## Surface energy and mean nearest-neighbour distance across films with (111) faces that contain indium

This table gives surface energy and mean nearest-neighbour distance for 9 films with (111) faces that contain indium. Calculations done in UPET at the PET-MAD-S 1.6 level.

```
crystal     crystal structure    film  surface energy (J/m²)  mean nearest-neighbour distance (Å)
Sc3In(111)         Cu3Au type  10.3 Å                   1.32                                 3.17
LuIn3(111)         Cu3Au type  10.4 Å                   0.80                                 3.15
ScIn3(111)         Cu3Au type   7.7 Å                   0.76                                 3.12
In(111)                   bcc  10.7 Å                   0.36                                 3.10
YIn3(111)          Cu3Au type   5.3 Å                   0.84                                 3.08
InAg3(111)         Cu3Au type   9.8 Å                   0.71                                 2.94
InPd3(111)         Cu3Au type   9.1 Å                   1.29                                 2.80
In2Au(111)       antifluorite   3.9 Å                   0.57                                 2.79
InPt3(111)         Cu3Au type   6.9 Å                   1.44                                 2.79
```

Checked surface energy against mean nearest-neighbour distance. No clear relation in this set.